For 17 crystals that contain copper, the table gives the minimum optical phonon frequency, maximum zone-centre phonon frequency without LO shift, elastic constant C33 and transverse speed of sound as calculated with PBEsol. The calculations were run in GPAW 26.7.0.

| crystal | structure | min. optical phonon at Γ (cm⁻¹) | max. phonon at Γ, no LO shift (cm⁻¹) | C33 (GPa) | transverse speed of sound (km/s) |
|---|---|---|---|---|---|
| GaCuS2 | P4/mmm | 72.33 | 328 | 189 | 3.08 |
| TaCo2Cu | P4/mmm | 147.08 | 269 | 349 | 3.07 |
| LuCoCuP2 | I-4m2 | 128.34 | 439 | 262 | 3.02 |
| Mg2AlCuS4 | I-42m | 87.02 | 421 | 95 | 2.93 |
| TaCuIr2 | P4/mmm | 96.58 | 208 | 423 | 2.66 |
| ZrCu2WO6 | R-3 | 49.81 | 790 | 248 | 2.63 |
| CuIr | WC type | 105.52 | 250 | 399 | 2.46 |
| CuInS2 | P-4m2 | 64.46 | 305 | 97 | 2.33 |
| Cu2CN2 | I4/mmm | 40.86 | 1963 | 235 | 2.30 |
| Mg2AlCuSe4 | I-42m | 61.40 | 344 | 78 | 2.21 |
| In3CuP2Te2 | P-4m2 | 42.53 | 306 | 81 | 2.15 |
| Li2CuBr3 | P-3m1 | 40.39 | 356 | 60 | 1.80 |
| CuPtSb2 | P-3m1 | 73.73 | 217 | 195 | 1.78 |
| MgCuSe2 | P-6m2 | 51.55 | 320 | 140 | 1.74 |
| K3Cu3Sb2 | R-3m | −26.52 | 254 | 43 | 1.65 |
| GaCuHg2Te4 | I-4 | 29.06 | 206 | 63 | 1.63 |
| CuAuI2 | R3m | 19.17 | 151 | 72 | 1.14 |

- The two ends of the elastic constant C33 column are TaCuIr2, whose value of 423 GPa is the highest, and K3Cu3Sb2, whose value of 43 GPa is the lowest.
- Across most of the table, the crystals with a higher elastic constant C33 are also the ones with a higher minimum optical phonon frequency.
- One exception is ZrCu2WO6 compared with Mg2AlCuS4: its elastic constant C33 is higher, 248 GPa against 95 GPa, but its minimum optical phonon frequency of 49.81 cm⁻¹ is lower than the 87.02 cm⁻¹ of Mg2AlCuS4.
- A further exception concerns Cu2CN2 and CuInS2. Cu2CN2 has the higher elastic constant C33 of the two (235 GPa against 97 GPa), yet its minimum optical phonon frequency of 40.86 cm⁻¹ is lower than the 64.46 cm⁻¹ of CuInS2.

When reading the table of phonon frequencies, treat a negative value as an imaginary frequency. Its presence shows that this form of the structure is not stable.